Young's modulus, volume per atom and elastic constant C12 of crystals that contain aluminium: calculated values

The following table holds the Young's modulus, volume per atom and elastic constant C12 of 17 crystals that contain aluminium. The values come from calculations in the unnamed code with PBEsol.

```
crystal                Young's modulus (GPa)  volume per atom (Å³)  C12 (GPa)
AlGaBi2 (P3m1)                            55                  31.9         31
Al2GaSbAs2 (P3m1)                         88                  24.8         39
Al3SbAs2 (P3m1)                           89                  24.9         40
Al2GaAs2P (P3m1)                         108                  22.0         48
TiAlWMo (F-43m)                          126                  15.3        197
AlCu8 (I4/mmm)                           151                  11.6         79
Sc3Al3Ga2Ru (P-62m)                      168                  17.3         58
AlGa4P2N3 (R3m)                          174                  14.4         73
Al6Cu3Ir (P3m1)                          201                  14.9         88
Ti2AlW (P4/mmm)                          204                  15.8        116
TaAlCN (P3m1)                            212                  12.4        127
Al2Ga3InN6 (P31m)                        253                  11.6        126
TaAl5Rh4 (P4/mmm)                        267                  13.8        117
AlWN2 (P3m1)                             272                  11.0        159
BaTa2Al2Pb3O12 (I4mm)                    275                  12.3        116
Al2CuRu3 (P-3m1)                         278                  12.9        156
Al4GaCo5 (P4/mmm)                        288                  11.3        145
```

The elastic constant C12 is highest for TiAlWMo, at 197 GPa, and lowest for AlGaBi2, at 31 GPa. As a tendency, the crystals with the higher elastic constants C12 also have the higher Young's moduli. TiAlWMo and BaTa2Al2Pb3O12 depart from this tendency. The elastic constant C12 of TiAlWMo is higher (197 GPa against 116 GPa), but its Young's modulus is lower (126 GPa against 275 GPa). The 3 crystals that contain arsenic have a mean elastic constant C12 of 42 GPa, the others a mean of 113 GPa.